Volume per atom and net spin moment per atom of crystals of space group C2/m: calculated values

Calculated values of the volume per atom and net spin moment per atom are reported here for 11 crystals of space group C2/m. All calculations were carried out in the unnamed plane-wave code at the PBEsol level.

```
crystal    volume per atom (Å³)  net moment per atom (μB)
MgVO2                     9.287                     0.000
Zr4VCr2N7                10.640                     0.477
Fe2Ni                    10.855                     1.782
Fe3Ni8Pt                 11.105                     1.191
Mn3Ni8Pt                 11.246                     1.152
Hf3VO8                   11.767                     0.083
Mn2CuIr                  12.309                     0.000
MgVS2                    16.031                     0.000
Mn2CrSe3                 17.030                     0.153
MgVSe2                   18.764                     0.000
VCr2As2I2                22.387                     1.262
```

No clear relation between the volume per atom and the net spin moment per atom is seen in this table. Averaged over the 3 crystals that contain nickel, the net spin moment per atom is 1.375 μB, while the remaining crystals average 0.247 μB.